### Computed values for crystals that contain strontium: formation energy and mean nearest-neighbour distance

The table lists the formation energy and mean nearest-neighbour distance of 7 crystals that contain strontium, calculated with MACE-MPA-0 in MACE 0.3.16. Of the listed quantities, the mean atomic mass is the one that does not depend on the calculations, since the formula determines it.

| crystal | structure | formation energy (eV/atom) | mean nearest-neighbour distance (Å) | mean atomic mass (u) |
|---|---|---|---|---|
| Sr4Te3S | Pm-3m | -1.7988 | 3.29 | 95.7 |
| BaSrHf2O6 | P4/nbm | -3.5301 | 2.22 | 67.8 |
| SrZrHfPbO6 | R3m | -3.0495 | 2.16 | 66.1 |
| SrCaPb2O6 | P4/mmm | -1.6918 | 2.30 | 63.8 |
| Cs2Sr2Br3Cl3 | P-4m2 | -2.2824 | 3.15 | 78.7 |
| SrCu2Sb2 | P4/nmm | -0.4429 | 2.79 | 91.6 |
| BaSrHfTiO6 | Cm | -3.3832 | 2.17 | 54.7 |

As a tendency, a larger mean nearest-neighbour distance goes with a higher mean atomic mass. A few crystals may depart from it. Compare SrCaPb2O6 with BaSrHf2O6: the mean nearest-neighbour distance is larger for SrCaPb2O6 (2.30 Å) than for BaSrHf2O6 (2.22 Å), while the mean atomic mass of SrCaPb2O6 (63.8 u) is lower than that of BaSrHf2O6 (67.8 u). This is an exception to the tendency. The largest mean nearest-neighbour distance belongs to Sr4Te3S, at 3.29 Å. The smallest mean nearest-neighbour distance belongs to SrZrHfPbO6, at 2.16 Å.